**Computed volume per atom, density and minimum direct gap for crystals that contain lanthanum**

For 13 crystals that contain lanthanum, we calculated the volume per atom, density and minimum direct gap. The calculations used optB88-vdW and were carried out in SIESTA 5.4.2. The calculations did not produce the mean atomic mass. It follows from the formula of each crystal.

\begin{tabular}{lrrrrr}
\hline
crystal & structure & volume per atom (Å³) & density (g/cm³) & minimum direct gap (eV) & mean atomic mass (u) \\
\hline
LaScAl2O6 & P-3m1 & 12.197 & 4.5 & 3.9 & 33.4 \\
LaAlO3 & Imma & 11.194 & 6.3 & 3.8 & 42.8 \\
LaAlO3 & R-3c & 11.184 & 6.4 & 4.0 & 42.8 \\
LaAlO3 & I4/mcm & 11.184 & 6.4 & 3.7 & 42.8 \\
LaAl2BiO6 & R32 & 11.187 & 7.4 & 2.7 & 49.8 \\
Sr2LaNbO6 & Fm-3m & 16.162 & 5.2 & 3.0 & 50.3 \\
LaHO & Fddd & 17.616 & 4.9 & 2.3 & 52.0 \\
LaTaO4 & I-4m2 & 16.507 & 6.4 & 2.9 & 64.0 \\
LaTaO4 & Cmmm & 15.022 & 7.1 & 2.6 & 64.0 \\
La2O3 & P-3m1 & 16.604 & 6.5 & 4.0 & 65.2 \\
LaSCl & P4/nmm & 24.165 & 4.7 & 1.1 & 68.8 \\
RbLaS2 & R-3m & 30.780 & 3.9 & 2.7 & 72.1 \\
LaSBr & P4/nmm & 26.476 & 5.2 & 1.1 & 83.6 \\
\hline
\end{tabular}

The volume per atom and the mean atomic mass mostly move together. A larger volume per atom usually comes with a higher mean atomic mass. LaScAl2O6 and LaAlO3 (R-3c) break the pattern. The volume per atom of LaScAl2O6, 12.197 Å³, is larger than the 11.184 Å³ of LaAlO3 (R-3c). Even so, its mean atomic mass is lower: 33.4 u against 42.8 u. Split the table in two. The 3 crystals that contain sulfur average 27.140 Å³ in volume per atom, and the remaining ones average 13.886 Å³.